Computed change in volume per atom, density of states near the Fermi level and distance to the site's neighbours for point defects in crystals that contain magnesium

Using PBE in SIESTA, we calculated the change in volume per atom, density of states near the Fermi level and distance to the site's neighbours of 8 point defects in crystals that contain magnesium, and the results are listed below.

| crystal | crystal structure | defect | change in volume (%) | DOS within 0.4 eV of the Fermi level (states/eV per atom) | mean distance to neighbours (Å) |
|---|---|---|---|---|---|
| BaMg4Si3 | P4/mmm | 16.7% Ge | 0.8 | 0.2 | 2.53 |
| MgZn2 | P6_3/mmc | 25% Li | −1.2 | 0.3 | 3.05 |
| Y2MgGe2 | P4/mbm | 25% Si | −1.0 | 0.3 | 2.50 |
| MgNi2O4 | I4_1/a | 12.5% Mn | 0.6 | 0.4 | 1.92 |
| Mg | hcp | 4.17% Ag | −2.0 | 0.4 | 3.11 |
| LiMg2 | P-3m1 | Ag-doped, cell of 24 atoms | −2.7 | 0.4 | 3.11 |
| MgScGe2 | Amm2 | 14.3% Na | 1.6 | 0.5 | 3.00 |
| Sr4LiMg | I422 | Cu-doped, cell of 24 atoms | −2.5 | 1.0 | 3.50 |

A larger distance to the site's neighbours mostly comes with a smaller change in volume per atom in this table, though not in every case. Exceptions exist. For MgScGe2 with 14.3% Na, the distance to the site's neighbours is 3.00 Å and the change in volume per atom 1.6 %, for Y2MgGe2 with 25% Si they are 2.50 Å and −1.0 %, so the distance to the site's neighbours of MgScGe2 with 14.3% Na is larger while its change in volume per atom is larger.

For change in volume per atom, the extremes are MgScGe2 with 14.3% Na (1.6 %), with the largest value, and Ag-doped LiMg2 (−2.7 %), with the smallest value. Despite nearly matching distance to the site's neighbours (2.53 Å for BaMg4Si3 with 16.7% Ge, 2.50 Å for Y2MgGe2 with 25% Si), the two differ clearly in change in volume per atom, with 0.8 % and −1.0 %.